### Lattice parameter a and density of crystals of space group P-4m2 that contain bismuth

I calculated the lattice parameter a and density of 6 crystals of space group P-4m2 that contain bismuth with LDA in CP2K, and the results are in the table below. The mean atomic mass column does not come from the calculations but from the chemical formula.

| crystal | mean atomic mass (u) | a (Å) | density (g/cm³) |
|---|---|---|---|
| GaBiN2 | 76.68 | 3.4248 | 8.287 |
| ZrTiCo2Bi2 | 112.49 | 4.2474 | 10.339 |
| GaInBi2 | 150.63 | 4.5531 | 7.461 |
| AlIn5Bi6 | 154.58 | 4.8175 | 9.040 |
| GaIn5Bi6 | 158.14 | 4.8213 | 9.285 |
| In5TlBi6 | 169.36 | 4.8815 | 9.732 |

If you rank the crystals by lattice parameter a and then by mean atomic mass, you get the same ranking both times. In5TlBi6 has the largest lattice parameter a in the table, 4.8815 Å, and GaBiN2 the smallest, 3.4248 Å.